Minimum direct gaps for a set of crystals that contain selenium

PBEsol calculations performed in GPAW provide the minimum direct gaps of the 11 crystals that contain selenium collected here. All values refer to crystal structures that had been relaxed with PBE in an earlier step. No calculation is needed for the mean atomic mass, which follows from the composition given by the formula.

\begin{tabular}{lrrr}
\hline
crystal & structure & minimum direct gap (eV) & mean atomic mass (u) \\
\hline
CuBiSeO & P4/nmm & 0.23 & 92 \\
Bi2Sb2Te5Se & Pm & 0.44 & 138 \\
Cd2SeS & Cm & 0.62 & 84 \\
TaNbSe5 & Cm & 0.66 & 96 \\
ZnBeSe2 & I-42d & 2.27 & 58 \\
MgZnSeS & Pmm2 & 1.84 & 50 \\
Ga2CdSe4 & I-4 & 1.26 & 81 \\
Mg5ZnSe6 & Cmmm & 0.72 & 55 \\
MgCdSe2 & P6\_3mc & 1.14 & 74 \\
CdHSeCl & P6\_3mc & 1.66 & 57 \\
Zn2TeSe & P3m1 & 0.36 & 84 \\
\hline
\end{tabular}

Minimum direct gap and mean atomic mass are negatively correlated in this set: crystals whose minimum direct gap is larger mostly have a lower mean atomic mass. The trend does not hold for TaNbSe5 and Zn2TeSe. Although the minimum direct gap of TaNbSe5, 0.66 eV, is larger than that of Zn2TeSe, 0.36 eV, the mean atomic mass of TaNbSe5 (96 u) is higher than that of Zn2TeSe (84 u). The minimum direct gap ranges from 0.23 eV for CuBiSeO to 2.27 eV for ZnBeSe2. Not all of these crystals are necessarily makeable, and calculations of this kind do not decide the matter. Some exist only on paper.